# The work function and density of states near the Fermi level of films with (100) faces that contain oxygen

Using SIESTA at the PBE level, we obtain the work function and density of states near the Fermi level for 8 films with (100) faces that contain oxygen. The table below summarizes them. Before these calculations, we relax the crystal structures with PBEsol.

| crystal | crystal structure | film | work function (eV) | DOS within 0.2 eV of the Fermi level (states/eV per atom) |
|---|---|---|---|---|
| TiRuO4(100) | Cmmm | 12.9 Å | 5.7 | 0.67 |
| IrO2(100) | rutile | 11.2 Å | 6.0 | 0.77 |
| TiNbO4(100) | I-4m2 | 5.9 Å | 3.4 | 0.37 |
| Si5Se2O8(100) | – | 10 Å, Se at the surface | 3.6 | 0.07 |
| MgCuO2(100) | Pmn2_1 | 5.0 Å | 4.8 | 0.46 |
| TaVO4(100) | Cmmm | 13.1 Å | 4.2 | 0.41 |
| TaWO4(100) | Cmmm | 3.5 Å | 5.9 | 0.64 |
| VO2(100) | rutile | 4.5 Å | 5.3 | 0.38 |

Among these crystals, IrO2(100) has the highest density of states near the Fermi level, 0.77 states/eV per atom, and Si5Se2O8(100) the lowest, 0.07 states/eV per atom. As a rule, though not without exception, the crystals with the larger work function also show the higher density of states near the Fermi level. Compare Si5Se2O8(100) with TiNbO4(100). The work function of Si5Se2O8(100) is larger (3.6 eV against 3.4 eV), while its density of states near the Fermi level is lower (0.07 states/eV per atom against 0.37 states/eV per atom).